# Calculated maximum shift of a host atom, density of states near the Fermi level, outward shift of the neighbours and maximum atomic spin moment of cobalt vacancies

The table below gathers 18 cobalt vacancies and gives their maximum shift of a host atom, density of states near the Fermi level, outward shift of the neighbours and maximum atomic spin moment, all calculated with PBE in VASP.

| crystal | crystal structure | defect | max. shift of a host atom (Å) | DOS within 0.4 eV of the Fermi level (states/eV per atom) | mean outward shift of neighbours (Å) | max. spin moment of an atom (μB) |
|---|---|---|---|---|---|---|
| MnCo2Ge | Heusler | Co vacancy, cell of 31 atoms | 0.11 | 0.442 | -0.091 | 3.151 |
| AlCo | CsCl type | Co vacancy, cell of 31 atoms | 0.06 | 0.463 | -0.062 | 0.116 |
| Al5Co4Ni | P4/m | Co vacancy, cell of 29 atoms | 0.09 | 0.504 | -0.079 | 0.125 |
| Al2CoNi | Imm2 | Co vacancy (site 3 of 3), cell of 23 atoms | 0.07 | 0.506 | -0.050 | 0.493 |
| CaCo2As2 | I4/mmm | Co vacancy, cell of 24 atoms | 0.14 | 0.682 | -0.136 | 0.701 |
| Fe2Co3 | I4/mmm | Co vacancy (8-fold site), cell of 24 atoms | 0.08 | 0.799 | -0.074 | 2.756 |
| Fe2Co2NiPt | P4mm | Co vacancy (13-fold site), cell of 23 atoms | 0.08 | 0.877 | -0.048 | 2.837 |
| TaCo6Mo | P4/mmm | Co vacancy (next to 8 Co and 4 Mo), cell of 31 atoms | 0.06 | 0.943 | -0.025 | 0.452 |
| Fe2Co3Pt3 | P-4m2 | Co vacancy (next to 4 Co, 4 Fe and 4 Pt), cell of 31 atoms | 0.07 | 0.952 | -0.012 | 3.006 |
| CoO | R-3m | Co vacancy, cell of 27 atoms | 0.19 | 0.959 | 0.150 | 2.379 |
| Zr2Co21B6 | Fm-3m | Co vacancy (12-fold site), cell of 28 atoms | 0.00 | 1.010 | -0.003 | 1.286 |
| FeCo4 | I4/mmm | Co vacancy (next to 8 Co and 4 Fe), cell of 24 atoms | 0.03 | 1.126 | -0.025 | 2.603 |
| LuYCo4 | F-43m | Co vacancy, cell of 23 atoms | 0.06 | 1.148 | 0.034 | 1.112 |
| CoPd | R-3m | Co vacancy, cell of 31 atoms | 0.09 | 1.264 | 0.018 | 1.943 |
| HfCo2 | cubic Laves | Co vacancy, cell of 23 atoms | 0.03 | 1.277 | -0.034 | 0.781 |
| CoPd3 | Cu3Au type | Co vacancy, cell of 31 atoms | 0.00 | 1.409 | 0.002 | 2.120 |
| CoIr | R-3m | Co vacancy, −1.5% biaxial strain in the (0001) plane, cell of 31 atoms | 0.02 | 1.419 | -0.009 | 1.536 |
| Co2Ir | Immm | Co vacancy, +4.5% biaxial strain in the (010) plane, cell of 23 atoms | 0.14 | 1.591 | -0.021 | 1.563 |

- As a rule, crystals with a larger outward shift of the neighbours here also have a higher density of states near the Fermi level, though the pattern is not without exceptions.
- Not every crystal follows suit. Although the Co vacancy in CoO exceeds the Co vacancy in Co2Ir in outward shift of the neighbours, with 0.150 Å against -0.021 Å, its density of states near the Fermi level of 0.959 states/eV per atom is lower than that of the Co vacancy in Co2Ir, which is 1.591 states/eV per atom.
- Among the 3 entries that contain aluminium, the mean density of states near the Fermi level is 0.491 states/eV per atom, while for the others it is 1.060 states/eV per atom.
- At one end of the range stands the Co vacancy in Co2Ir, whose density of states near the Fermi level of 1.591 states/eV per atom is the highest here. At the other end is the Co vacancy in MnCo2Ge, with 0.442 states/eV per atom.